### Comparison of Poisson's ratio and volume per atom across crystals of three elements

For 9 crystals of three elements, the Poisson's ratio and volume per atom were calculated with PBEsol in VASP. The results follow.

```
crystal,structure,Poisson's ratio,volume per atom (Å³)
Lu3TiN4,Pm-3m,0.18,12.1
MgCuBi,half-Heusler,0.28,21.2
ScBN2,P4/mmm,0.25,9.1
Cs2GeCl6,Fm-3m,0.27,29.5
SnSO,Imma,0.25,18.5
MgPtSb,half-Heusler,0.34,20.6
Sc2C3N6,C2/m,0.30,10.7
CaMg3H8,Immm,0.31,11.2
KLiI2,P4/mmm,0.28,35.8
```

The Poisson's ratio ranges from 0.18 for Lu3TiN4 to 0.34 for MgPtSb. Sorting by volume per atom gives no consistent order in Poisson's ratio.